**Computed band gaps across crystals of two elements**

For 9 crystals of two elements, we calculated the band gaps with vdW-DF-cx as implemented in SIESTA 5.4.2. The mean atomic mass follows from the formula alone and does not come from the calculations.

```json
[
  {"crystal": "CO2", "structure": "I-42d", "mean atomic mass (u)": 15, "band gap (eV)": 7.6},
  {"crystal": "CaF2", "structure": "fluorite", "mean atomic mass (u)": 26, "band gap (eV)": 7.4},
  {"crystal": "Cu2O", "structure": "Pn-3m", "mean atomic mass (u)": 48, "band gap (eV)": 0.5},
  {"crystal": "K2Se", "structure": "antifluorite", "mean atomic mass (u)": 52, "band gap (eV)": 2.2},
  {"crystal": "SrCl2", "structure": "fluorite", "mean atomic mass (u)": 53, "band gap (eV)": 5.5},
  {"crystal": "ZnSe", "structure": "zinc blende", "mean atomic mass (u)": 72, "band gap (eV)": 1.5},
  {"crystal": "CdS", "structure": "wurtzite", "mean atomic mass (u)": 72, "band gap (eV)": 1.3},
  {"crystal": "BiO", "structure": "R3m", "mean atomic mass (u)": 112, "band gap (eV)": 0.0},
  {"crystal": "PbS", "structure": "Cmcm", "mean atomic mass (u)": 120, "band gap (eV)": 1.1}
]
```

Of all crystals listed, CO2 has the largest band gap (7.6 eV), while BiO has the smallest band gap (0.0 eV). On the whole, the band gap and the mean atomic mass move in opposite directions, with a larger band gap mostly matching a lower mean atomic mass. The tendency does not hold for ZnSe and Cu2O. Although ZnSe has a larger band gap, 1.5 eV compared with 0.5 eV, its mean atomic mass of 72 u is higher than the 48 u of Cu2O.